Computed effective hole mass and effective electron mass for crystals of two elements

The table below holds the effective hole mass and effective electron mass of 14 crystals of two elements, obtained from PBE calculations performed in FLEUR.

| crystal | hole mass (mₑ) | electron mass (mₑ) |
|---|---|---|
| Rh2O3 (R-3c) | 2.21 | 2.611 |
| Y2O3 (P-3m1) | 0.91 | 0.798 |
| NbN (I4_1md) | 0.87 | 0.489 |
| AsF3 (Fm-3m) | 1.60 | 0.450 |
| BN (zinc blende) | 0.55 | 0.387 |
| Al4C3 (R-3m) | 0.73 | 0.346 |
| BP (zinc blende) | 0.28 | 0.313 |
| CsAu (CsCl type) | 0.23 | 0.270 |
| RbAu (CsCl type) | 0.21 | 0.266 |
| GeTe (R3m) | 0.19 | 0.250 |
| GeO2 (rutile) | 1.35 | 0.208 |
| ZnO (wurtzite) | 0.43 | 0.136 |
| PbSe (rock salt) | 0.13 | 0.132 |
| CdS (wurtzite) | 0.34 | 0.124 |

- The effective hole mass spans from 0.13 mₑ for PbSe to 2.21 mₑ for Rh2O3.
- Crystals with a larger effective electron mass tend to have a larger effective hole mass as well.
- BN departs from this trend: its effective electron mass of 0.387 mₑ exceeds the 0.208 mₑ of GeO2, yet its effective hole mass of 0.55 mₑ is smaller than the 1.35 mₑ of GeO2.
- The mean effective hole mass is 1.23 mₑ among the 4 crystals that contain oxygen and 0.51 mₑ among the others.